Crystals that contain lanthanum: formation energy and band gap

The formation energy and band gap of 10 crystals that contain lanthanum were calculated with r2SCAN in VASP and are tabulated below. The mean atomic mass follows directly from the composition and is not a result of the calculations.

```
crystal     structure  formation energy (eV/atom)  band gap (eV)  mean atomic mass (u)
KLaZrTiO6         I-4                     −3.4314           3.08                  41.3
KLaZr2O6         Amm2                     −3.5403           3.72                  45.6
LaOF             R-3m                     −4.2199           4.69                  58.0
La2YTaO7         Cmmm                     −3.6389           3.74                  60.0
Ba2LaSbO6         R-3                     −2.9314           4.84                  63.1
LaSn2BiO6         R-3                     −1.7378           1.48                  68.1
LaGa6           Pm-3m                      0.1876           0.00                  79.6
La2TiAlSe6      Fm-3m                     −1.4199           0.00                  82.6
LaRhSi          P2_13                     −1.0662           0.00                  90.0
La3Pt3Sb4       I-43d                     −1.2116           0.00                 148.9
```

The mean band gap is 3.59 eV for the 6 crystals that contain oxygen and 0.00 eV for the remainder. In most cases the formation energy is lower where the band gap is larger. Ba2LaSbO6 departs from this: its band gap is larger than that of KLaZr2O6 (4.84 eV against 3.72 eV), yet its formation energy is higher (−2.9314 eV/atom against −3.5403 eV/atom).